The band gaps given here for 18 crystals that contain oxygen come from PBE0 calculations in VASP. The crystal structures were relaxed beforehand with PBEsol. Unlike the other columns, the mean atomic mass comes from the formula alone.

```
crystal,structure,band gap (eV),mean atomic mass (u)
TiSnPb2O6,Pmm2,4.1,68
Y2SeO2,P-3m1,3.9,58
Sr3CaHf2Sn2O12,P-4,6.6,54
SnO2,I4_1/amd,4.0,50
Sr2HfTiO6,P4mm,4.9,50
KLaZr2O6,Amm2,5.6,46
TaAlO4,P-4m2,5.3,45
NaTaGeO5,C2/c,5.8,45
TiSnO3,cubic perovskite,2.7,43
ZrGeO3,cubic perovskite,3.2,42
ZrO2,P4_2/nmc,6.5,41
BaTi2O5,C2,4.3,39
HfTi3O8,C2/m,4.2,38
SrTiO3,I4/mcm,4.1,37
K4TeO5,P-1,4.2,36
Ti3GeO8,C2,5.9,29
ScGaSi2O7,C2,6.9,26
Na3MnPCO7,P2_1/m,5.2,21
```

ScGaSi2O7 has the largest band gap in the table (6.9 eV), TiSnO3 the smallest band gap (2.7 eV). No clear link between band gap and mean atomic mass appears here. For TaAlO4 the band gap is 5.3 eV and the mean atomic mass is 45 u. For Na3MnPCO7 they are 5.2 eV and 21 u, so only the mean atomic mass differs clearly.